Let's start with the table. It has 13 crystals that contain arsenic, and the longitudinal speed of sound and Poisson's ratio for each come from calculations with SevenNet-0 in SevenNet 0.13.0.

| crystal | longitudinal speed of sound (km/s) | Poisson's ratio |
|---|---|---|
| GaAl3As4 (Pmm2) | 5.234 | 0.288 |
| GaAs (wurtzite) | 4.318 | 0.300 |
| Al2In3AsP4 (Cm) | 5.041 | 0.302 |
| Al2AsP (P3m1) | 6.519 | 0.306 |
| Ba2LaAsO6 (Fm-3m) | 5.708 | 0.307 |
| GaIn3As4 (Pmm2) | 3.657 | 0.310 |
| Ga3InAs2P2 (Fmm2) | 4.628 | 0.312 |
| MgZnSn2As4 (Aem2) | 3.780 | 0.350 |
| NbAs (I4_1md) | 5.146 | 0.354 |
| Ag3AsO3 (R3c) | 3.512 | 0.367 |
| Lu2VAsS8 (I-4m2) | 3.611 | 0.378 |
| Hf5As5O2 (C2/m) | 3.882 | 0.402 |
| Ge3As4 (P6_3) | 3.291 | 0.453 |

For longitudinal speed of sound, the two ends are Al2AsP at 6.519 km/s and Ge3As4 at 3.291 km/s. Now compare longitudinal speed of sound with Poisson's ratio: crystals with a higher longitudinal speed of sound mostly have a lower Poisson's ratio. Not every crystal fits, though. Ba2LaAsO6 has a longitudinal speed of sound of 5.708 km/s against 4.318 km/s for GaAs, but its Poisson's ratio, at 0.307, is higher than the 0.300 of GaAs. So two crystals can match in longitudinal speed of sound and still differ in Poisson's ratio: GaIn3As4 and Lu2VAsS8 have 3.657 km/s and 3.611 km/s, but 0.310 and 0.378. Calculations of this kind do not show whether all of these crystals can be made, and some of them exist only on paper.